# Mean nearest-neighbour distance and density of states near the Fermi level of crystals of space group Imm2

For this table we took 10 crystals of space group Imm2 and ran AM05 calculations in SIESTA to get their mean nearest-neighbour distance and density of states near the Fermi level.

```
crystal     mean nearest-neighbour distance (Å)  DOS within 0.2 eV of the Fermi level (states/eV per atom)
TiMo3N2                                    2.07                                                        0.4
HfTaVC3                                    2.17                                                        0.4
Hf4Ta3                                     2.86                                                        1.3
SrSn2PbSe6                                 2.80                                                        0.3
BaRu2PbO6                                  2.12                                                        0.6
Hg2SnTeS2                                  2.77                                                        0.3
TiTaVN3                                    2.09                                                        0.6
AlIn2SbN2                                  2.17                                                        0.2
Si3Sn2C                                    2.22                                                        0.1
HfTaNbC3                                   2.24                                                        0.3
```

For mean nearest-neighbour distance, the range ran from 2.07 Å for TiMo3N2 up to 2.86 Å for Hf4Ta3. Put side by side, mean nearest-neighbour distance and density of states near the Fermi level showed no clear relation for these crystals.

Calculations like these did not tell us whether all of these crystals can be made, and some of them exist only on paper.